Entries: 7 point defects in crystals that contain arsenic. For each, substitution energy, maximum gap near the Fermi level and distance to the site's neighbours as calculated with PBEsol (unnamed code).

```
crystal,crystal structure,defect,substitution energy (eV),max. gap near the Fermi level (eV),mean distance to neighbours (Å)
KNa2AsO4,I-42m,"Sn-doped, cell of 32 atoms",3.5,3.237,1.962
SrCd2AsP,P4mm,"Ga-doped, cell of 30 atoms",0.4,0.324,2.865
Cu6Hg3As4S12,R3,"P-doped, cell of 25 atoms",0.8,0.286,2.297
AlGa2As3,Imm2,"Te-doped, +0.75% biaxial strain in the (001) plane, cell of 30 atoms",1.0,0.793,2.693
Zn2Si2As3P,C2,"Te-doped, cell of 32 atoms",1.5,0.947,2.617
LaAsO4,I4_1/a,"Ge-doped, cell of 24 atoms",1.2,4.021,1.774
Cd2AsP3,C2,"In-doped, cell of 24 atoms",0.4,0.330,2.680
```

In most rows a higher substitution energy goes with a larger maximum gap near the Fermi level. P-doped Cu6Hg3As4S12 vs In-doped Cd2AsP3: the substitution energy of P-doped Cu6Hg3As4S12 is higher (0.8 eV vs 0.4 eV), its maximum gap near the Fermi level smaller (0.286 eV vs 0.330 eV). Contrary to the trend. Reference for the defect energies is the pure elements, with which atoms are exchanged. All defects are neutral.